Below are 14 point defects in crystals that contain aluminium with their outward shift of the neighbours and maximum shift of a host atom. We computed them with PBEsol, using VASP.

```
crystal	crystal structure	defect	mean outward shift of neighbours (Å)	max. shift of a host atom (Å)
AlGa2N3	Cmc2_1	Ga-on-Al antisite, cell of 24 atoms	0.04	0.05
AlGaInAs3	P3m1	Al vacancy, cell of 23 atoms	-0.22	0.33
AlGa3SbAs3	Pm	Sb-on-Ga antisite (next to 4 As), cell of 32 atoms	0.25	0.37
Al5Mo	P6_322	Al-on-Mo antisite, cell of 48 atoms	0.05	0.09
AlGa2As3	P3m1	Ga-on-As antisite (next to 1 Al and 3 Ga), +3% biaxial strain in the (0001) plane, cell of 24 atoms	0.01	0.06
AlCu	P2_1/m	Al-on-Cu antisite (12-fold site), cell of 32 atoms	0.03	0.18
AlGaSbP	Pmm2	Sb-on-Ga antisite, cell of 32 atoms	0.24	0.44
AlGa	C2/m	Al vacancy, cell of 35 atoms	-0.07	0.16
Al5Rh4Ir	P4/m	Al vacancy (next to 8 Rh), cell of 29 atoms	0.00	0.06
ScAl5N6	Cm	N vacancy (site 2 of 6), cell of 35 atoms	-0.08	0.13
AlGa2Sb3	P3m1	Al-on-Sb antisite (next to 4 Ga), cell of 24 atoms	-0.10	0.12
TiTaAl12Mo2	I4/mmm	Ta-on-Mo antisite, cell of 32 atoms	0.01	0.02
AlAg	Pm	Al-on-Ag antisite (site 3 of 4), cell of 32 atoms	-0.01	0.09
Al2NiCuPt	P3m1	Cu vacancy, cell of 29 atoms	-0.05	0.14
```

The largest outward shift of the neighbours is found for the Sb-on-Ga antisite in AlGa3SbAs3 (0.25 Å), the smallest outward shift of the neighbours for the Al vacancy in AlGaInAs3 (−0.22 Å). Sorted by maximum shift of a host atom, the crystals show no clear pattern in outward shift of the neighbours. The 3 crystals that contain antimony have a mean outward shift of the neighbours of 0.13 Å. For the others, the mean is −0.03 Å.